The table lists density, Debye temperature, mean nearest-neighbour distance and minimum optical phonon frequency for 7 crystals that contain antimony, calculated with PBE in VASP.

```
crystal    structure  density (g/cm³)  elastic Debye temperature (K)  mean nearest-neighbour distance (Å)  min. optical phonon at Γ (cm⁻¹)
PbSb2O6        P-31m            6.614                         343.35                               2.0889                               69
In4Sb3P         Pmm2            5.260                         205.79                               2.7336                               39
Al2BSb2As       P3m1            4.403                         338.46                               2.3884                               49
Al4InSb5        Imm2            4.402                         258.67                               2.7103                               41
NaSbSeS          R3m            4.276                         263.35                               2.8554                               62
Al3SbAsP          Cm            3.458                         373.94                               2.4618                               78
Ca3SbAs         Pmm2            2.869                         189.85                               3.0045                               68
```

Al3SbAsP has the highest Debye temperature in the table (373.94 K), and Ca3SbAs has the lowest Debye temperature (189.85 K). In this table, a larger mean nearest-neighbour distance usually comes with a lower Debye temperature. Not every pair fits. Although the mean nearest-neighbour distance of NaSbSeS is larger than that of In4Sb3P (2.8554 Å, 2.7336 Å), its Debye temperature, 263.35 K, is higher than the 205.79 K of In4Sb3P. Crystals that contain aluminium (3 in the table) average 323.69 K in Debye temperature, while the others average 250.59 K.